# Survey of Young's modulus, elastic constant C12 and elastic constant C11 across crystals that contain niobium

The table below gives the Young's modulus, elastic constant C12 and elastic constant C11 of 9 crystals that contain niobium, calculated with vdW-DF-cx in SIESTA.

```
crystal                     Young's modulus (GPa)  C12 (GPa)  C11 (GPa)
LiNbCl6 (R-3)                                35.4         10         39
CsNbSe3 (cubic perovskite)                   95.5         33        136
NbS2 (CdI2 type)                             96.9         35        173
LiNbO3 (R3c)                                154.1         63        199
BaNb2PbO6 (Fm-3m)                           195.6        107        349
BaSrNb2O6 (Fm-3m)                           248.3         96        366
BaCaNb2O6 (Fm-3m)                           235.1         95        374
NbRh3 (Cu3Au type)                          411.2        203        440
NbIr3 (Cu3Au type)                          550.8        243        568
```

The elastic constant C12 ranges from 10 GPa for LiNbCl6 up to 243 GPa for NbIr3. As a rule, though not without exceptions, the crystals with a higher elastic constant C12 are also those with a higher Young's modulus. An exception is BaNb2PbO6 compared with BaSrNb2O6: although the elastic constant C12 of BaNb2PbO6 is higher (107 GPa against 96 GPa), its Young's modulus is lower (195.6 GPa against 248.3 GPa).